The table lists the mean nearest-neighbour distance and formation energy of 7 crystals of space group Pa-3. All values were calculated with PET-OMat-S in UPET.

```
crystal  mean nearest-neighbour distance (Å)  formation energy (eV/atom)
NiS2                                  2.1764                       -0.26
CuS2                                  2.1729                       -0.10
CoSe2                                 2.4312                       -0.28
PdS2                                  2.2104                       -0.23
PdSe2                                 2.4926                       -0.27
FeSe2                                 2.3878                       -0.33
NbAs2                                 2.5758                        0.16
```

The formation energy is highest for NbAs2 and lowest for FeSe2. The values are 0.16 eV/atom and -0.33 eV/atom. The table shows no clear relation between the formation energy and the mean nearest-neighbour distance.